Here we turn to 10 crystals of space group I4/mmm, whose transverse speed of sound and longitudinal speed of sound were calculated with PBEsol. All calculations were made in the unnamed plane-wave code, and the table below sets out the results.

```
crystal     transverse speed of sound (km/s)  longitudinal speed of sound (km/s)
Ba3In2O6                                 2.4                                4.80
TiMo8                                    3.4                                6.47
TiCo2Si2                                 4.1                                7.43
CrRe2MoO12                               4.5                                8.20
Ti2Ta3                                   1.5                                4.02
LiPt8                                    2.3                                4.43
Ta8Au                                    2.1                                4.25
K2Na4MnCl8                               2.2                                3.98
Ta8Pd                                    2.1                                4.35
MoSn2                                    3.2                                5.26
```

The longitudinal speed of sound tends to follow the transverse speed of sound. Crystals whose transverse speed of sound is higher mostly show a higher longitudinal speed of sound, though not in every case. One departure from the rule is found in K2Na4MnCl8, whose transverse speed of sound of 2.2 km/s is higher than the 2.1 km/s of Ta8Au, while its longitudinal speed of sound of 3.98 km/s is lower than the 4.25 km/s of Ta8Au.

The 3 crystals that contain molybdenum have a mean longitudinal speed of sound of 6.64 km/s, the others one of 4.75 km/s. The longitudinal speed of sound spans a range from 3.98 km/s for K2Na4MnCl8 up to 8.20 km/s for CrRe2MoO12.